### Calculated minimum direct gap and mean nearest-neighbour distance for crystals that contain indium

The table below lists the minimum direct gap and mean nearest-neighbour distance of 9 crystals that contain indium, all calculated with PBEsol in Quantum ESPRESSO.

| crystal | structure | minimum direct gap (eV) | mean nearest-neighbour distance (Å) |
|---|---|---|---|
| MgIn2O4 | spinel | 1.95 | 2.0731 |
| In2BrCl | R-3m | 0.87 | 3.1589 |
| InPb2SbO6 | P4/mmm | 1.37 | 2.1551 |
| Al2GaIn2N5 | C2 | 1.42 | 1.9510 |
| Y3InN4 | R-3m | 1.38 | 2.3934 |
| AlIn3As2P2 | Cm | 0.55 | 2.4776 |
| AlInP2 | F-43m | 1.18 | 2.4169 |
| AlGa3In2As6 | Cm | 0.18 | 2.4763 |
| InAlSb2 | Pmn2_1 | 0.45 | 2.6943 |

Here the two properties run against each other: where the mean nearest-neighbour distance is larger, the minimum direct gap is usually smaller. A departure from this is found for In2BrCl and AlGa3In2As6. Although the mean nearest-neighbour distance of In2BrCl is larger (3.1589 Å versus 2.4763 Å), its minimum direct gap is larger (0.87 eV versus 0.18 eV). If we sort by mean nearest-neighbour distance, In2BrCl comes out on top with 3.1589 Å and Al2GaIn2N5 ends up last with 1.9510 Å.